## Computed surface energy and mean nearest-neighbour distance of films with (11-20) faces that contain tellurium

The surface energy and mean nearest-neighbour distance of 15 films with (11-20) faces that contain tellurium were calculated with MACE-MPA-0 in MACE 0.3.16 and are gathered in the table that follows.

| crystal | crystal structure | film | surface energy (J/m²) | mean nearest-neighbour distance (Å) |
|---|---|---|---|---|
| PtTe2(11-20) | CdI2 type | 6.1 Å | 0.6 | 2.6244 |
| Cd4TeS3(11-20) | R-3m | 5.8 Å | 0.5 | 2.7361 |
| NaSbTeSe(11-20) | R3m | 6.3 Å | 0.4 | 2.7924 |
| MgTe(11-20) | wurtzite | 6.8 Å | 0.3 | 2.7610 |
| YCuTeO(11-20) | P3m1 | 6.0 Å | 0.3 | 2.2410 |
| ScCuTe2(11-20) | P3m1 | 4.2 Å | 0.3 | 2.6676 |
| MgCd2Te2Se(11-20) | P3m1 | 6.7 Å | 0.2 | 2.7039 |
| Be3CdTe2S2(11-20) | R3m | 7.8 Å | 0.2 | 2.2560 |
| ZnTe(11-20) | wurtzite | 6.5 Å | 0.2 | 2.6266 |
| Zn2TeS(11-20) | R3m | 8.1 Å | 0.2 | 2.4003 |
| AlCuTe2(11-20) | P3m1 | 6.4 Å | 0.2 | 2.5939 |
| CdHg2Te2Se(11-20) | P3m1 | 9.2 Å | 0.1 | 2.7433 |
| Hg2TeS(11-20) | R3m | 6.6 Å | 0.1 | 2.6312 |
| Sn3TeSeS(11-20) | P3m1 | 4.2 Å | 0.1 | 2.7455 |
| CdSnTe2(11-20) | R-3m | 4.5 Å | 0.1 | 2.8897 |

The mean nearest-neighbour distance ranges from 2.2410 Å for YCuTeO(11-20) to 2.8897 Å for CdSnTe2(11-20). The mean nearest-neighbour distance and the surface energy show no clear relation in this table. Although Cd4TeS3(11-20) and Sn3TeSeS(11-20) are almost equal in mean nearest-neighbour distance (2.7361 Å and 2.7455 Å), they differ markedly in surface energy (0.5 J/m² and 0.1 J/m²).